**Ionisation energy, minimum direct gap, mean nearest-neighbour distance and electron affinity across a set of single layers**

For 15 single layers, the table gives ionisation energy, minimum direct gap, mean nearest-neighbour distance and electron affinity as calculated with AM05 in SIESTA.

| crystal | ionisation energy (eV) | minimum direct gap (eV) | mean nearest-neighbour distance (Å) | electron affinity (eV) |
|---|---|---|---|---|
| ZnCd3F8 | 8.6 | 4.04 | 2.1657 | 4.609 |
| MgI2 | 6.4 | 4.15 | 2.9463 | 2.668 |
| AgBiP2Se6 | 5.4 | 1.49 | 2.3576 | 4.037 |
| ZnCd3I8 | 6.0 | 2.52 | 2.9277 | 3.559 |
| MgBr2 | 7.3 | 5.15 | 2.6994 | 2.202 |
| Hg2MoO4 | 6.5 | 2.39 | 1.9158 | 4.177 |
| PbS | 4.4 | 1.65 | 2.6968 | 2.707 |
| Hg2WO4 | 6.3 | 2.60 | 1.9399 | 3.932 |
| TiRuCl6 | 5.6 | 0.91 | 2.3640 | 4.825 |
| ZrSnO4 | 8.0 | 2.77 | 2.1117 | 5.570 |
| ZnCd3Br8 | 6.9 | 3.65 | 2.7143 | 3.283 |
| NbSeI2 | 5.0 | 0.74 | 2.5678 | 4.222 |
| NbSI2 | 5.0 | 0.49 | 2.5115 | 4.482 |
| GeS | 4.6 | 1.44 | 2.4030 | 3.269 |
| CuSbBr4 | 4.7 | 0.53 | 2.7272 | 4.173 |

Looking at the minimum direct gap alone, the range runs from 0.49 eV for NbSI2 to 5.15 eV for MgBr2. As a rule, a larger minimum direct gap goes with a higher ionisation energy in this table. PbS runs against this: its minimum direct gap is larger than that of NbSeI2 (1.65 eV against 0.74 eV), yet its ionisation energy, 4.4 eV, is lower than the 5.0 eV of NbSeI2.